The density, elastic constant C12 and minimum optical phonon frequency of crystals of space group R-3m

For 18 crystals of space group R-3m, the following table gives the density, elastic constant C12 and minimum optical phonon frequency as calculated with SevenNet-l3i5 in SevenNet 0.13.0.

| crystal | density (g/cm³) | C12 (GPa) | min. optical phonon at Γ (cm⁻¹) |
|---|---|---|---|
| AlInTe2 | 5.6 | 18.96 | 51.65 |
| K2Na3F5 | 2.6 | 21.26 | 63.63 |
| TiSn3S8 | 3.9 | 23.87 | 51.97 |
| InCu3O2 | 6.0 | 53.48 | 44.73 |
| BaPd4O8 | 5.5 | 70.87 | 60.34 |
| CoPdSi2Ge2 | 6.6 | 100.08 | 60.76 |
| Hf5Al2C3 | 10.2 | 100.61 | 37.69 |
| MgGeO2 | 4.6 | 111.12 | -78.70 |
| Zr2Hf2C3N | 9.6 | 143.78 | 81.66 |
| Co2Ni2RuSi10 | 5.1 | 146.03 | 49.08 |
| Cu3Rh3Sn2 | 10.0 | 151.78 | 37.23 |
| TiSnC2 | 6.7 | 151.84 | 89.00 |
| Zr4HfO10 | 6.9 | 155.43 | 68.50 |
| Hf2CO | 12.8 | 171.44 | 107.36 |
| Hf2Ta3C5 | 13.6 | 172.98 | 66.94 |
| Zr4NbN5 | 7.3 | 173.09 | 86.60 |
| FeNi4Pt2 | 12.7 | 210.76 | 41.38 |
| TiW2B6 | 10.0 | 230.18 | 64.03 |

Of all the crystals in the table, TiW2B6 has the highest elastic constant C12 at 230.18 GPa, while AlInTe2 has the lowest elastic constant C12 at 18.96 GPa. As a rule of thumb, the elastic constant C12 tends to be higher where the density is higher. There are exceptions.

Not every crystal fits, though. Hf5Al2C3 has a higher density than TiSnC2 (10.2 g/cm³ against 6.7 g/cm³), yet a lower elastic constant C12 (100.61 GPa against 151.84 GPa). Hf5Al2C3 and TiW2B6 have nearly the same density (10.2 g/cm³ and 10.0 g/cm³), but their elastic constant C12 differs clearly (100.61 GPa against 230.18 GPa).

The phonon table uses negative numbers for imaginary frequencies. Any such value shows that this form of the structure is not stable. Calculations of this kind do not tell us whether all of these crystals can actually be made. Some of them exist only on paper.